### Crystals of space group Cm that contain phosphorus: calculated minimum optical phonon frequency, Poisson's ratio and bulk modulus

For 6 crystals of space group Cm that contain phosphorus, the minimum optical phonon frequency, Poisson's ratio and bulk modulus were calculated with PET-OMAD-S. The program used was UPET. The table below shows the results. The mean atomic mass in the table is not a result of the calculations. It follows directly from the chemical formula.

```
crystal	min. optical phonon at Γ (cm⁻¹)	Poisson's ratio	bulk modulus (GPa)	mean atomic mass (u)
Nb2As3P	125	0.262	129	73.6
TaNbWP3	113	0.265	204	91.8
Nb3AsP2	111	0.279	170	69.3
Al3SbAsP	76	0.279	65	51.4
Al2GaIn3As3P3	53	0.285	65	65.5
Al2B3P4N	45	0.381	99	22.4
```

The table shows a tendency for the Poisson's ratio to decrease as the minimum optical phonon frequency increases. Some crystals do not fit this tendency. The highest Poisson's ratio in the table belongs to Al2B3P4N (0.381), and the lowest to Nb2As3P (0.262). Split the table in two groups. The 3 crystals that contain niobium have a mean Poisson's ratio of 0.269, and all others have a mean of 0.315.